## Calculated densities of states near the Fermi level for crystals of space group Immm

In this section we look at 12 crystals of space group Immm, whose densities of states near the Fermi level were calculated with PBE in SIESTA and are given in the table below. The starting point for these calculations was a set of structures already relaxed with PBEsol. We should add that the mean atomic mass does not come from the calculations, since it is fixed by the chemical formula alone.

```
crystal    mean atomic mass (u)  DOS within 0.2 eV of the Fermi level (states/eV per atom)
Zr2MoN3                   53.40                                                       0.42
VNi2                      56.11                                                       0.84
CrGa4                     66.18                                                       0.41
Hf3Ti2N5                  70.12                                                       0.34
HfTa2V2C5                 70.23                                                       0.36
Hf3V2N5                   70.74                                                       0.54
Co2Pd                     74.76                                                       1.11
Ga4Mo                     74.97                                                       0.29
CoW2B2                    89.65                                                       0.48
Ga4W                      92.55                                                       0.31
WMo3                     117.92                                                       0.56
W3Mo                     161.87                                                       0.48
```

In the table, Co2Pd has the highest density of states near the Fermi level and Ga4Mo the lowest, with values of 1.11 states/eV per atom and 0.29 states/eV per atom respectively. The density of states near the Fermi level does not appear to follow the mean atomic mass in any clear way across this table. Averaging over the 3 crystals that contain gallium, we obtain a density of states near the Fermi level of 0.34 states/eV per atom, whereas the rest of the table gives 0.57 states/eV per atom. With 74.76 u and 74.97 u, Co2Pd and Ga4Mo hardly differ in mean atomic mass, and yet the density of states near the Fermi level of Co2Pd, 1.11 states/eV per atom, is clearly distinct from that of Ga4Mo, 0.29 states/eV per atom.